## Calculated lattice parameter a, density and density of states near the Fermi level of crystals of the CsCl type

The data set covers 13 crystals of the CsCl type. Their lattice parameter a, density and density of states near the Fermi level are computed values, from revTPSS calculations run in VASP. Please note that the mean atomic mass is fixed by the formula alone and is not one of the calculated quantities.

```
crystal  a (Å)  mean atomic mass (u)  density (g/cm³)  DOS within 0.2 eV of the Fermi level (states/eV per atom)
BeNi     2.582                 33.85              6.5                                                       0.47
AlNi     2.860                 42.84              6.1                                                       0.41
GaNi     2.865                 64.21              9.1                                                       0.42
ZnCu     2.888                 64.46              8.9                                                       0.24
MnMo     2.962                 75.44              9.6                                                       1.33
GaRu     2.989                 85.40             10.6                                                       0.86
AlIr     2.990                109.60             13.6                                                       0.28
PtSi     3.043                111.58             13.2                                                       0.31
TiOs     3.065                119.05             13.7                                                       0.19
ZnAg     3.093                 86.62              9.7                                                       0.24
ZnAu     3.115                131.18             14.4                                                       0.23
ScRu     3.183                 73.01              7.5                                                       0.86
NbMo     3.205                 94.43              9.5                                                       0.59
```

Of the crystals listed, AlNi has the lowest density (6.1 g/cm³) and ZnAu the highest (14.4 g/cm³). On the whole, density and mean atomic mass rise together: where the density is higher, the mean atomic mass tends to be higher as well.

GaNi and ScRu go against this tendency. The density of GaNi is higher (9.1 g/cm³ compared with 7.5 g/cm³), but its mean atomic mass, at 64.21 u, is lower than the 73.01 u of ScRu. Although the atoms of ScRu are heavier than those of GaNi, each occupies more space (16.13 Å³ against 11.76 Å³), and this is why ScRu has the lower density. Along ZnCu 8.9 g/cm³, ZnAg 9.7 g/cm³, ZnAu 14.4 g/cm³, where one element is swapped for its heavier group neighbour at each step, the density rises steadily. The mean density is 7.2 g/cm³ for the 3 crystals that contain nickel and 11.1 g/cm³ for those that do not.